Electron affinity, mean nearest-neighbour distance and minimum direct gap across a set of films that contain oxygen

The table below lists the electron affinity, mean nearest-neighbour distance and minimum direct gap of 11 films that contain oxygen, all calculated with PBEsol in Quantum ESPRESSO.

| crystal | crystal structure | film | electron affinity (eV) | mean nearest-neighbour distance (Å) | minimum direct gap (eV) |
|---|---|---|---|---|---|
| NaIO4(001) | I4_1/a | 11.7 Å | 6.164 | 1.91 | 2.04 |
| V2O5(010) | Pmmn | 17.3 Å | 5.624 | 1.69 | 1.55 |
| CaSb2O6(11-20) | P-31m | 10.5 Å | 5.361 | 2.00 | 1.85 |
| SiGeN2O(010) | Cc | 5.6 Å | 4.332 | 1.68 | 2.13 |
| NaVO3(001) | C2/c | 5.5 Å | 4.108 | 1.80 | 3.28 |
| LiNbO3(001) | C2/c | 14.7 Å | 3.500 | 1.89 | 2.76 |
| Ba2LaTaO6(010) | C2/m | 9.1 Å | 2.917 | 2.14 | 2.15 |
| ScAlO3(11-20) | R3c | 5.1 Å | 2.869 | 1.88 | 3.61 |
| Ba2TaBiO6(010) | C2/m | 12.1 Å | 2.724 | 2.13 | 2.50 |
| LaYSc2O6(010) | Cm | 3.5 Å | 2.320 | 2.01 | 2.94 |
| La3YO6(010) | Cm | 5.8 Å | 1.298 | 2.24 | 2.59 |

In most cases, the crystal with the larger electron affinity has the smaller minimum direct gap. NaVO3(001) and Ba2TaBiO6(010) go against this. The electron affinity is larger for NaVO3(001) (4.108 eV) than for Ba2TaBiO6(010) (2.724 eV), whereas the minimum direct gap of NaVO3(001), 3.28 eV, is larger than that of Ba2TaBiO6(010), 2.50 eV. One more exception: the electron affinity is larger for ScAlO3(11-20) (2.869 eV) than for La3YO6(010) (1.298 eV), but the minimum direct gap of ScAlO3(11-20), 3.61 eV, is larger than the 2.59 eV found for La3YO6(010). The electron affinity is largest for NaIO4(001), at 6.164 eV, and smallest for La3YO6(010), at 1.298 eV.